For 6 crystals that contain lithium, the table lists Young's modulus and maximum zone-centre phonon frequency without LO shift. These are calculated values, obtained with PET-OMAD-S+D3(BJ) in UPET 0.3.1.

```
crystal	structure	Young's modulus (GPa)	max. phonon at Γ, no LO shift (cm⁻¹)
NaLiCl2	P4/mmm	52.36	270.79
Li2BiSbO6	R3	82.91	610.72
LiInW2O8	P2	131.44	902.54
Li2BiAsO6	R3	100.05	640.01
Li2BiPO6	R3	112.34	717.41
Li5AgCl6	C2/m	56.90	414.67
```

Each crystal occupies the same place in the ranking by Young's modulus as in the ranking by maximum zone-centre phonon frequency without LO shift. The Young's modulus ranges from 52.36 GPa for NaLiCl2 up to 131.44 GPa for LiInW2O8. Down the group, the Young's modulus drops step by step: Li2BiPO6 112.34 GPa, Li2BiAsO6 100.05 GPa, Li2BiSbO6 82.91 GPa.